Crystals of the NiAs type and their lattice parameter a and density

Calculations with MACE 0.3.16 at the MACE-MPA-0 level have now been completed for 14 crystals of the NiAs type, and the table gives their lattice parameter a and density. The mean atomic mass is not a calculated result but follows from the formula.

| crystal | mean atomic mass (u) | a (Å) | density (g/cm³) |
|---|---|---|---|
| LaTe | 133 | 4.38 | 6.4 |
| CrTe | 90 | 4.11 | 6.4 |
| AuSn | 158 | 4.42 | 11.0 |
| MoSb | 109 | 4.36 | 8.4 |
| LaH | 70 | 3.57 | 6.4 |
| CrGe | 62 | 3.01 | 7.4 |
| ScTe | 86 | 4.11 | 5.6 |
| YTe | 108 | 4.22 | 6.0 |
| NbTe | 110 | 4.59 | 7.6 |
| SrO | 52 | 3.59 | 4.9 |
| PbO | 112 | 3.63 | 10.2 |
| NiB | 35 | 3.30 | 6.9 |
| WP | 107 | 3.20 | 12.5 |
| VS | 42 | 3.20 | 5.2 |

Looking across the table, lattice parameter a and mean atomic mass tend to rise together, although the trend is not strict. Against this trend, SrO has a larger lattice parameter a than WP (3.59 Å and 3.20 Å), but its mean atomic mass of 52 u is lower than the 107 u of WP.